# Fermi velocity and mean nearest-neighbour distance of crystals that contain gold

The table below lists the Fermi velocity and mean nearest-neighbour distance of 8 crystals that contain gold. All values were calculated with TM in VASP.

| crystal | structure | mean Fermi velocity (×10⁵ m/s) | mean nearest-neighbour distance (Å) |
|---|---|---|---|
| ZrAu | P4/nmm | 4.74 | 2.87 |
| AuPd2Sn | P4/mmm | 4.63 | 2.83 |
| TaAu | P4/nmm | 2.90 | 2.82 |
| AuSn | NiAs type | 11.46 | 2.81 |
| MgAuSb | half-Heusler | 6.58 | 2.79 |
| AuPd3 | Cmmm | 2.72 | 2.78 |
| TiAu | P4/nmm | 4.02 | 2.72 |
| CuAu2 | I4/mmm | 10.43 | 2.67 |

No clear tendency links the Fermi velocity to the mean nearest-neighbour distance in these results. Of the crystals in the table, ZrAu has the largest mean nearest-neighbour distance, at 2.87 Å, and CuAu2 has the smallest mean nearest-neighbour distance, at 2.67 Å.